Using ABINIT at the LDA level, we calculated the minimum direct gaps of 9 crystals of space group P6_3/mmc that contain oxygen. The results are tabulated below. Note on the mean atomic mass: it follows from the composition and is not an output of the calculations.

\begin{tabular}{lrr}
\hline
crystal & minimum direct gap (eV) & mean atomic mass (u) \\
\hline
RbLiO & 2.6 & 36.1 \\
InAgO2 & 1.2 & 63.7 \\
AlAgO2 & 2.7 & 41.7 \\
CoAgO2 & 0.3 & 49.7 \\
BaO & 2.0 & 76.7 \\
NaLiO & 3.4 & 15.3 \\
BaCO3 & 4.1 & 39.5 \\
CsLiO & 1.9 & 51.9 \\
GaAgO2 & 2.1 & 52.4 \\
\hline
\end{tabular}

As a rule, though not in every case, the minimum direct gap is smaller where the mean atomic mass is higher. For BaO and CoAgO2 the pattern is reversed: BaO has the higher mean atomic mass (76.7 u vs 49.7 u) but the larger minimum direct gap (2.0 eV vs 0.3 eV).

In the series AlAgO2 2.7 eV, GaAgO2 2.1 eV, InAgO2 1.2 eV, where only one element changes down a group, the minimum direct gap falls at every step. In terms of minimum direct gap, the extremes are BaCO3 (4.1 eV) and CoAgO2 (0.3 eV). Averaged over the 4 crystals that contain silver, the minimum direct gap is 1.6 eV. The remaining crystals average 2.8 eV.